## Numerical experiment: electron affinity, surface energy and band gap of films with (010) faces

For each of 11 films with (010) faces, the electron affinity, surface energy and band gap were calculated with PBEsol in Quantum ESPRESSO and entered in the table below.

| crystal | crystal structure | film | electron affinity (eV) | surface energy (J/m²) | band gap (eV) |
|---|---|---|---|---|---|
| KLaC2O6(010) | Cm | 7.8 Å | 2.12 | 0.3 | 4.2 |
| BaS2(010) | C2/c | 9.4 Å | 2.66 | 0.6 | 1.8 |
| TiSiN2O(010) | Cc | 8.7 Å | 3.37 | 1.6 | 1.8 |
| MgZn2CdTe4(010) | Cm | 8.8 Å | 3.53 | 0.3 | 1.8 |
| ZrHfO4(010) | Pc | 15.7 Å | 3.55 | 1.5 | 3.8 |
| Zn5SeS4(010) | Cm | 7.7 Å | 3.64 | 0.5 | 2.3 |
| MgZnCd2S4(010) | Cm | 6.0 Å | 3.76 | 0.5 | 2.4 |
| Cd2SeS(010) | Pmc2_1 | 7.3 Å | 4.36 | 0.3 | 1.3 |
| Ga2InP3(010) | Imm2 | 5.9 Å | 5.19 | 0.9 | 0.2 |
| PtGeO3(010) | Cc | 17.6 Å | 5.43 | 1.4 | 0.4 |
| In2O3(010) | Pbcn | 5.5 Å | 5.65 | 1.3 | 0.7 |

The band gap ranges from 0.2 eV for Ga2InP3(010) to 4.2 eV for KLaC2O6(010). Sorting the table by electron affinity shows the band gap decreasing for the most part. The tendency fails for ZrHfO4(010) relative to BaS2(010): the electron affinity is larger for ZrHfO4(010) (3.55 eV, as against 2.66 eV), whereas the band gap is larger (3.8 eV, as against 1.8 eV). With nearly equal electron affinity, 3.53 eV for MgZn2CdTe4(010) and 3.55 eV for ZrHfO4(010), the two crystals differ clearly in band gap: 1.8 eV against 3.8 eV.